The table gives formation energy and band gap of 9 crystals of space group Imm2 that contain bismuth. These are calculated values, obtained with PBEsol in Quantum ESPRESSO 7.5. Mean atomic mass is included for reference. It is derived from the formula alone.

| crystal | mean atomic mass (u) | formation energy (eV/atom) | band gap (eV) |
|---|---|---|---|
| BaSrBi | 145 | -0.792 | 0.00 |
| GaIn4Bi2P3 | 104 | -0.044 | 0.00 |
| Bi3N5 | 87 | 1.212 | 0.00 |
| Sr2Ca2Bi2O | 98 | -1.541 | 0.72 |
| AlBi3O6 | 75 | -1.543 | 1.19 |
| Al3BiAs2 | 73 | -0.222 | 0.53 |
| AgAu3Bi4O8 | 104 | -0.740 | 0.96 |
| Sn2Pb4Bi2O13 | 81 | -1.237 | 0.91 |
| Al2GaBi2P | 95 | -0.043 | 0.00 |

Sorting by band gap roughly reverses the order by formation energy. A larger band gap mostly means a lower formation energy. Compare Al3BiAs2 and BaSrBi. Band gap: 0.53 eV and 0.00 eV. Formation energy: -0.222 eV/atom and -0.792 eV/atom. So Al3BiAs2 has the larger band gap but the higher formation energy. Compare also AgAu3Bi4O8 with Sr2Ca2Bi2O. The band gap is larger for AgAu3Bi4O8 (0.96 eV) than for Sr2Ca2Bi2O (0.72 eV). The formation energy does not follow. It is higher for AgAu3Bi4O8 (-0.740 eV/atom) than for Sr2Ca2Bi2O (-1.541 eV/atom). The 4 crystals that contain oxygen have a mean band gap of 0.94 eV. The others average 0.11 eV.